Calculated formation energy, density, net spin moment per atom and volume per atom across crystals of three elements

The table below collects the calculated formation energy, density, net spin moment per atom and volume per atom of 6 crystals of three elements, obtained with r2SCAN in VASP.

\begin{tabular}{lrrrrr}
\hline
crystal & structure & formation energy (eV/atom) & density (g/cm³) & net moment per atom (μB) & volume per atom (Å³) \\
\hline
RbMnH3 & cubic perovskite & -0.1436 & 3.58 & 0.00 & 13.314 \\
HfTiF6 & Fm-3m & -3.7463 & 4.15 & 0.25 & 17.012 \\
VGaO3 & R3c & -2.3453 & 5.60 & 0.40 & 10.000 \\
Pr2SO2 & P-3m1 & -3.5029 & 6.19 & 0.80 & 18.546 \\
NbCrN2 & P-6m2 & -0.7849 & 7.46 & 0.23 & 9.626 \\
Fe2SnPb3 & Fmm2 & 0.2514 & 10.61 & 0.92 & 22.222 \\
\hline
\end{tabular}

- With 22.222 Å³, Fe2SnPb3 has the largest volume per atom in the table, and NbCrN2 has the smallest, at 9.626 Å³.
- Crystals with a larger net spin moment per atom mostly have a larger volume per atom as well.
- For VGaO3, the net spin moment per atom of 0.40 μB exceeds the 0.00 μB of RbMnH3, yet its volume per atom is smaller, 10.000 Å³ against 13.314 Å³, contrary to the trend.